For 11 films with (100) faces, the mean nearest-neighbour distance and surface energy were obtained from PET-OMat-S calculations carried out in UPET, and the results are compiled below.

```
crystal,crystal structure,film,mean nearest-neighbour distance (Å),surface energy (J/m²)
BaSi(100),Cmcm,4.9 Å,2.83,0.49
TiVO4(100),P-42_1m,4.6 Å,1.81,0.69
Ni2Ag3(100),C2/m,3.8 Å,2.59,1.19
Sc2InNi2(100),P4/mbm,10.6 Å,2.60,1.38
Co3Ni2Si10(100),C2/m,10.8 Å,2.29,1.74
HfTiCu2Ge2(100),I4mm,3.7 Å,2.56,1.80
Fe3NiP2(100),Pmn2_1,7.0 Å,2.21,1.86
Ni5Pd2(100),C2/m,4.0 Å,2.42,2.04
Ti2Cu(100),I4/mmm,7.2 Å,2.67,2.04
CuW(100),P4/nmm,7.9 Å,2.52,2.47
Nb5W2(100),I4/mmm,8.0 Å,2.72,2.67
```

The surface energies are not ordered in any evident manner by the mean nearest-neighbour distances. The largest mean nearest-neighbour distance is found for BaSi(100) (2.83 Å), the smallest for TiVO4(100) (1.81 Å).